For 8 crystals of space group R-3 that contain germanium, the density and volume per atom were computed at the PET-MAD-S 1.6 level with UPET. The values are given in the table. The mean atomic mass in the table was obtained directly from the formula and not from the calculations.

| crystal | density (g/cm³) | mean atomic mass (u) | volume per atom (Å³) |
|---|---|---|---|
| Li2MoGeO6 | 4.89 | 27.85 | 9.4 |
| MgGeO3 | 4.96 | 28.99 | 9.7 |
| SiGe3O8 | 6.25 | 31.16 | 8.3 |
| ZnGeO3 | 6.27 | 37.20 | 9.9 |
| Li2MoGeS6 | 3.53 | 37.48 | 17.6 |
| Si3Ge | 3.44 | 39.22 | 19.0 |
| Li2MoGeSe6 | 5.39 | 65.63 | 20.2 |
| Ge | 5.76 | 72.63 | 20.9 |

The extremes of the volume per atom were 20.9 Å³ for Ge and 8.3 Å³ for SiGe3O8. The data showed a general tendency for the mean atomic mass to be higher where the volume per atom was larger.

Against this tendency, the volume per atom of Li2MoGeO6 (9.4 Å³) exceeded that of SiGe3O8 (8.3 Å³), while the mean atomic mass of Li2MoGeO6, at 27.85 u, was lower than that of SiGe3O8, at 31.16 u. Replacing one element by the next heavier member of its group increased the volume per atom at each step: Li2MoGeO6 9.4 Å³, Li2MoGeS6 17.6 Å³, Li2MoGeSe6 20.2 Å³. A mean volume per atom of 9.3 Å³ was found for the 4 crystals that contain oxygen, and one of 19.4 Å³ for the rest.

These results did not indicate whether all listed crystals are accessible in practice, and some of them have been described only on paper.